This table gives distance to the site's neighbours and maximum gap near the Fermi level for 12 point defects in crystals that contain fluorine. None of these values are measured. They come from PBEsol calculations carried out in Quantum ESPRESSO.

```
crystal  crystal structure                                                                defect  mean distance to neighbours (Å)  max. gap near the Fermi level (eV)
BeF2                P6_222                                            Sb-doped, cell of 27 atoms                            2.210                               2.761
PdF4                I4_1md                                            Pt-doped, cell of 30 atoms                            1.943                               0.639
Cs2ClF                R-3m  Sr-doped, −1.2% biaxial strain in the (0001) plane, cell of 28 atoms                            2.681                               4.844
LiF               wurtzite                                             S-doped, cell of 36 atoms                            2.336                               4.761
SrCdF4                R-3m                                             O-doped, cell of 24 atoms                            2.443                               3.308
NaHF2                 R-3m                                            Li-doped, cell of 32 atoms                            2.115                               6.930
Cs2TiF6              P-3m1                                                               5.56% O                            1.905                               2.839
Na4LiF5               R-3m                                             K-doped, cell of 30 atoms                            2.472                               6.288
SrHF                 I-4m2  Se-doped, +0.75% biaxial strain in the (001) plane, cell of 24 atoms                            2.757                               3.175
AlF3                  R-3c                                            Cd-doped, cell of 32 atoms                            2.089                               6.736
MgCdF4                Cmmm                      12.5% O, +1.5% biaxial strain in the (010) plane                            2.249                               2.347
InF3                  R-3c  Pb-doped, −1.5% biaxial strain in the (0001) plane, cell of 32 atoms                            2.223                               2.172
```

- Sorting the table by distance to the site's neighbours does not bring the maximum gap near the Fermi level into any recognizable order.
- Compare O-doped SrCdF4 and K-doped Na4LiF5. Their distances to the site's neighbours are almost equal, 2.443 Å and 2.472 Å, while the maximum gap near the Fermi level is 3.308 eV for O-doped SrCdF4 and 6.288 eV for K-doped Na4LiF5.
- The distance to the site's neighbours ranges from 1.905 Å for Cs2TiF6 with 5.56% O to 2.757 Å for Se-doped SrHF.